Calculated minimum direct gaps for crystals of two elements

Using Elk 10.4.9, the minimum direct gaps of the 8 crystals of two elements collected in this table were computed with PBE. All crystal structures were relaxed beforehand with PBE+D3(BJ). No calculation is involved in the mean atomic mass, which follows from the composition given by the formula.

| crystal | structure | minimum direct gap (eV) | mean atomic mass (u) |
|---|---|---|---|
| BeCl2 | Ibam | 6.75 | 26.64 |
| SnS2 | I-42d | 1.61 | 60.94 |
| Sb2S3 | R-3m | 0.20 | 67.94 |
| CuBr | P4/nmm | 0.90 | 71.72 |
| MoSe2 | P6_3/mmc | 1.46 | 84.63 |
| WSe2 | P6_3/mmc | 1.56 | 113.93 |
| InTe | R3m | 0.19 | 121.21 |
| Bi2Se3 | R-3m | 0.16 | 130.97 |

With 6.75 eV, BeCl2 shows the largest minimum direct gap in the table, while the smallest minimum direct gap, 0.16 eV, belongs to Bi2Se3. Crystals with a larger minimum direct gap tend to have a lower mean atomic mass. This does not hold for WSe2 compared with Sb2S3. With a larger minimum direct gap, 1.56 eV versus 0.20 eV, WSe2 nonetheless has a higher mean atomic mass, 113.93 u versus 67.94 u.